Calculated band gap, formation energy, lattice parameter a and density for crystals of space group Imm2 that contain tellurium

I ran LDA calculations in SIESTA for 8 crystals of space group Imm2 that contain tellurium, and the table gives their band gap, formation energy, lattice parameter a and density.

| crystal | band gap (eV) | formation energy (eV/atom) | a (Å) | density (g/cm³) |
|---|---|---|---|---|
| Zn5TeSe2S2 | 0.94 | -0.572 | 3.96 | 5.125 |
| Cd5TeSe2S2 | 0.33 | -0.537 | 4.26 | 5.555 |
| Cu2GeTe3 | 0.00 | 0.079 | 4.28 | 6.142 |
| MgCdHg3Te5 | 0.17 | -0.279 | 4.57 | 6.859 |
| Hg2PbTe2Se | 0.55 | -0.109 | 4.56 | 7.284 |
| ZnHg2Te2Se | 0.00 | -0.172 | 4.39 | 7.338 |
| Hg5TeSe2S2 | 0.00 | -0.199 | 4.30 | 7.959 |
| Re2TeS3 | 0.00 | -0.369 | 3.11 | 8.997 |

Where the band gap is larger, the density is mostly lower. Against this trend, Hg2PbTe2Se has a density of 7.284 g/cm³, which is higher than the 6.142 g/cm³ of Cu2GeTe3, although its band gap of 0.55 eV is larger than the 0.00 eV of Cu2GeTe3. Along Zn5TeSe2S2 0.94 eV, Cd5TeSe2S2 0.33 eV, Hg5TeSe2S2 0.00 eV, where one element moves down its group, the band gap falls step by step. The LDA band gaps given here are likely smaller than measured ones, which is the usual pattern.